Films that contain palladium: maximum atomic spin moment and work function

We use the unnamed code with r2SCAN to calculate the maximum atomic spin moment and work function of 10 films that contain palladium. The table shows the results. Before these calculations, we relax the crystal structures with PBE.

| crystal | crystal structure | film | max. spin moment of an atom (μB) | work function (eV) |
|---|---|---|---|---|
| Fe6CoPd(010) | – | 8 Å, Pd at the surface | 3.1 | 4.86 |
| Ni2PdPt(110) | Pmmm | 6.5 Å | 1.2 | 4.83 |
| CoPd(100) | C2/m | 17.4 Å | 2.2 | 4.81 |
| NiPd(10-11) | R-3m | 7.0 Å | 1.0 | 4.76 |
| FeCoPd2(110) | Pmmm | 8.8 Å | 3.3 | 4.71 |
| Ni2Pd(11-20) | P-3m1 | 6.6 Å | 1.0 | 4.53 |
| MnZnPd4(010) | P2_1/m | 8.3 Å | 4.3 | 4.52 |
| MnCo2Pd(110) | P4mm | 7.8 Å | 4.2 | 4.47 |
| GdPdRuSi2(100) | I-4m2 | 4.1 Å | 7.0 | 4.19 |
| GdPd2P2(100) | I4/mmm | 8.2 Å | 7.1 | 4.08 |

Crystals with a larger work function tend to have a smaller maximum atomic spin moment. Fe6CoPd(010) does not follow this trend. Its work function is larger than that of Ni2Pd(11-20) (4.86 eV against 4.53 eV), but its maximum atomic spin moment is larger (3.1 μB against 1.0 μB).